# Crystals of space group Pm-3m that contain boron, with lattice parameter a and density

We calculated the lattice parameter a and density of 9 crystals of space group Pm-3m that contain boron with r2SCAN, using VASP 6.6.1. The table collects the results. Mean atomic mass is given for reference. It is determined by the formula, not computed.

```json
[
  {"crystal": "ScPt3B", "a (Å)": 4.2321, "density (g/cm³)": 14.042, "mean atomic mass (u)": 128.2},
  {"crystal": "LaRh3B", "a (Å)": 4.2596, "density (g/cm³)": 9.850, "mean atomic mass (u)": 91.7},
  {"crystal": "TaNb3B4", "a (Å)": 4.6023, "density (g/cm³)": 8.567, "mean atomic mass (u)": 62.9},
  {"crystal": "Sc3PbB", "a (Å)": 4.6770, "density (g/cm³)": 5.727, "mean atomic mass (u)": 70.6},
  {"crystal": "EuB6", "a (Å)": 4.1511, "density (g/cm³)": 5.033, "mean atomic mass (u)": 31.0},
  {"crystal": "CeB6", "a (Å)": 4.1176, "density (g/cm³)": 4.876, "mean atomic mass (u)": 29.3},
  {"crystal": "NdB6", "a (Å)": 4.1504, "density (g/cm³)": 4.857, "mean atomic mass (u)": 29.9},
  {"crystal": "Sc3SnB", "a (Å)": 4.6525, "density (g/cm³)": 4.357, "mean atomic mass (u)": 52.9},
  {"crystal": "CaB6", "a (Å)": 4.1397, "density (g/cm³)": 2.456, "mean atomic mass (u)": 15.0}
]
```

The lattice parameter a ranges from 4.1176 Å for CeB6 up to 4.6770 Å for Sc3PbB. Crystals with a higher mean atomic mass mostly have a larger lattice parameter a too. Compare ScPt3B and Sc3SnB. The mean atomic mass of ScPt3B is higher, 128.2 u against 52.9 u, but its lattice parameter a is smaller: 4.2321 Å against 4.6525 Å. If we group by whether the crystals contain scandium, the 3 that do average 4.5205 Å in lattice parameter a, and the others 4.2368 Å.